**Results for point defects in crystals that contain silicon: change in volume per atom and maximum gap near the Fermi level**

Calculations with PBE in the unnamed code have given us the change in volume per atom and maximum gap near the Fermi level of 10 point defects in crystals that contain silicon, which are set out in the table below.

```
crystal	crystal structure	defect	change in volume (%)	max. gap near the Fermi level (eV)
Zn2SiGeAs4	I-4	In-doped, cell of 32 atoms	2.0	0.225
Si7Ge8Sn	Cm	As-doped, cell of 32 atoms	0.3	0.256
SiGe	P2_1	Sb-doped, cell of 32 atoms	2.0	0.469
Si7GeC8	R3m	12.5% N	-0.6	0.866
HfSi2N4	Cc	12.5% O	1.1	1.408
Ge2SiN4	Pm	25% Sb	4.7	1.482
Si5GeN8	I-4	Bi-doped, cell of 56 atoms	3.1	1.855
SiGeO4	Cmmm	N-doped, cell of 24 atoms	1.0	1.857
ZrHfSi2O8	I-4	N-doped, cell of 24 atoms	0.8	2.762
Si2GeO6	C2	Ga-doped, cell of 36 atoms	2.1	4.209
```

We see no clear relation between the maximum gap near the Fermi level and the change in volume per atom in this table. Of all the entries, Ge2SiN4 with 25% Sb shows the largest change in volume per atom, namely 4.7 %, and Si7GeC8 with 12.5% N the smallest, namely −0.6 %. The 3 crystals that contain nitrogen have a mean change in volume per atom of 3.0 %, against 1.1 % for the remaining ones.